This table covers 12 crystals with the fcc structure. Their elastic constant C11 and mean nearest-neighbour distance were obtained from calculations with PBE+rVV10L in VASP.

```json
[
  {"crystal": "Fe", "C11 (GPa)": 348.4, "mean nearest-neighbour distance (Å)": 2.45},
  {"crystal": "Ni", "C11 (GPa)": 285.7, "mean nearest-neighbour distance (Å)": 2.48},
  {"crystal": "Co", "C11 (GPa)": 306.0, "mean nearest-neighbour distance (Å)": 2.48},
  {"crystal": "Cu", "C11 (GPa)": 183.7, "mean nearest-neighbour distance (Å)": 2.56},
  {"crystal": "Ru", "C11 (GPa)": 492.1, "mean nearest-neighbour distance (Å)": 2.69},
  {"crystal": "Rh", "C11 (GPa)": 431.2, "mean nearest-neighbour distance (Å)": 2.70},
  {"crystal": "Pd", "C11 (GPa)": 217.0, "mean nearest-neighbour distance (Å)": 2.77},
  {"crystal": "Pt", "C11 (GPa)": 322.9, "mean nearest-neighbour distance (Å)": 2.80},
  {"crystal": "Ag", "C11 (GPa)": 123.6, "mean nearest-neighbour distance (Å)": 2.91},
  {"crystal": "Au", "C11 (GPa)": 167.5, "mean nearest-neighbour distance (Å)": 2.92},
  {"crystal": "Ge", "C11 (GPa)": 61.8, "mean nearest-neighbour distance (Å)": 3.02},
  {"crystal": "Sn", "C11 (GPa)": 50.9, "mean nearest-neighbour distance (Å)": 3.39}
]
```

Crystals with a larger mean nearest-neighbour distance generally have a lower elastic constant C11. Take Pt and Cu. The mean nearest-neighbour distance of Pt is larger, 2.80 Å against 2.56 Å, but its elastic constant C11, 322.9 GPa, is higher than that of Cu, 183.7 GPa. Another counterexample is Rh, whose mean nearest-neighbour distance is larger than that of Ni (2.70 Å against 2.48 Å), while its elastic constant C11, at 431.2 GPa, is higher than the 285.7 GPa of Ni. The mean nearest-neighbour distance ranges from 2.45 Å for Fe to 3.39 Å for Sn.